A table of Young's modulus, Poisson's ratio, elastic constant C33 and minimum optical phonon frequency for crystals that contain carbon

Using PET-OMat-S in UPET, we calculated the Young's modulus, Poisson's ratio, elastic constant C33 and minimum optical phonon frequency of 11 crystals that contain carbon, and the results are listed below.

| crystal | structure | Young's modulus (GPa) | Poisson's ratio | C33 (GPa) | min. optical phonon at Γ (cm⁻¹) |
|---|---|---|---|---|---|
| SiC | R-3m | 424.50 | 0.096 | 691.91 | 237 |
| ZrHfCN | P3m1 | 357.21 | 0.240 | 492.80 | 160 |
| HfMoCN | P3m1 | 443.06 | 0.242 | 672.81 | 151 |
| Ti4CS | I-4m2 | 122.46 | 0.334 | 150.81 | 121 |
| TiCrSiC3 | P3m1 | 165.93 | 0.335 | 275.20 | 107 |
| Mn6Cd2CN | P4/mmm | 87.38 | 0.338 | 110.84 | 100 |
| Ti3VWC5 | R3m | 439.62 | 0.228 | 473.82 | 87 |
| CrW3CN3 | P3m1 | 442.58 | 0.284 | 714.26 | 70 |
| YIn3C3 | P6_3/mmc | 168.94 | 0.234 | 159.29 | 45 |
| Zr2Si3C5 | P3m1 | 135.80 | 0.361 | 365.65 | 40 |
| TiSnPbC | P3m1 | 74.48 | 0.308 | 121.78 | 34 |

At the top end of the Young's modulus range sits HfMoCN with 443.06 GPa, and at the bottom end sits TiSnPbC with 74.48 GPa. In most cases, the crystals with a higher elastic constant C33 also show a higher Young's modulus. Counterexample: Zr2Si3C5, elastic constant C33 365.65 GPa, Young's modulus 135.80 GPa, against YIn3C3, elastic constant C33 159.29 GPa, Young's modulus 168.94 GPa. The elastic constant C33 is higher for Zr2Si3C5, the Young's modulus lower.